Each row of the table is one of 9 crystals of four elements. The band gap, effective hole mass and effective electron mass are given for each. The calculations used r2SCAN and were run in the unnamed plane-wave code. The crystal structures were relaxed beforehand, with LDA.

```
crystal      structure  band gap (eV)  hole mass (mₑ)  electron mass (mₑ)
LaScNb2O8           C2            3.8             1.9                1.44
LaNb2AlO8           C2            3.6             1.6                1.09
Y2ScGaN4          R-3m            0.9             0.6                0.33
Mg3Hg2Te3S2         Cm            1.1             0.5                0.18
Zn3BeCd4Te8         Pm            1.7             0.3                0.14
Be2Cd2HgTe5        R3m            1.1             0.2                0.12
ZnCd2Te2Se        Imm2            1.3             0.2                0.11
Ga2BSbP2            P1            0.5             0.2                0.27
Ga2In3As2P3       Imm2            1.0             0.2                0.08
```

Now compare effective electron mass and effective hole mass. Crystals with a larger effective electron mass mostly have a larger effective hole mass as well. This is a tendency, not a strict rule. The trend does not hold for every pair. Compare Ga2BSbP2 with Zn3BeCd4Te8. The effective electron mass of Ga2BSbP2 is 0.27 mₑ, that of Zn3BeCd4Te8 is 0.14 mₑ. But the effective hole mass of Ga2BSbP2 is smaller, at 0.2 mₑ against 0.3 mₑ. The mean effective hole mass is 0.2 mₑ for the 3 crystals that contain cadmium. It is 0.8 mₑ for the others in the table.